**Crystals that contain magnesium: mean nearest-neighbour distance and band gap**

None of the numbers in this table were measured. They are the mean nearest-neighbour distance and band gap of 7 crystals that contain magnesium, computed with PBEsol in the unnamed code. The mean atomic mass was not computed in the calculations but derived from the formula. As a rule, PBEsol underestimates band gaps compared with measurement.

```
crystal	mean nearest-neighbour distance (Å)	mean atomic mass (u)	band gap (eV)
Mg3P2 (Pn-3m)	2.5909	26.97	0.99
Mg2SiSnN4 (Pm)	1.8750	31.43	0.22
MgCo3O4 (P2/m)	2.0553	33.14	0.00
Li2Mg2BiAs (P4mm)	2.7177	57.73	0.00
Ca2MgGe2Pb (P-4m2)	2.9619	76.15	0.00
MgZn2Te3 (Imm2)	2.6513	89.64	1.52
Sr2MgIn3Ag2 (I4mm)	3.0467	94.97	0.00
```

- The largest mean nearest-neighbour distance belongs to Sr2MgIn3Ag2 (3.0467 Å), while Mg2SiSnN4 has the smallest (1.8750 Å).
- The mean nearest-neighbour distance and the mean atomic mass are broadly linked, in that crystals with a larger mean nearest-neighbour distance mostly show a higher mean atomic mass.
- The tendency does not hold everywhere. Compared with Mg2SiSnN4, Mg3P2 has a larger mean nearest-neighbour distance (2.5909 Å against 1.8750 Å) but a lower mean atomic mass (26.97 u against 31.43 u).